For each of 7 crystals of space group P-4m2 that contain iodine, we calculated the band gap and lattice parameter c with PBE+D3(BJ), using GPAW 26.7.0.

| crystal | band gap (eV) | c (Å) |
|---|---|---|
| MgHgI4 | 1.8 | 12.6329 |
| ZnHgI4 | 1.6 | 12.5533 |
| CdHgI4 | 1.5 | 12.5124 |
| CuHgI4 | 0.0 | 12.2106 |
| CdHgI2Br2 | 1.3 | 11.8268 |
| HgIBr | 0.9 | 11.7291 |
| LiAlI4 | 0.2 | 9.9113 |

At the two ends of the lattice parameter c range stand MgHgI4, at the top with 12.6329 Å, and LiAlI4, at the bottom with 9.9113 Å. In this set, a larger lattice parameter c generally comes with a larger band gap, although the relation is not strict. CuHgI4 goes against the trend when set beside HgIBr. Its lattice parameter c is larger, 12.2106 Å against 11.7291 Å, while its band gap is smaller, 0.0 eV against 0.9 eV.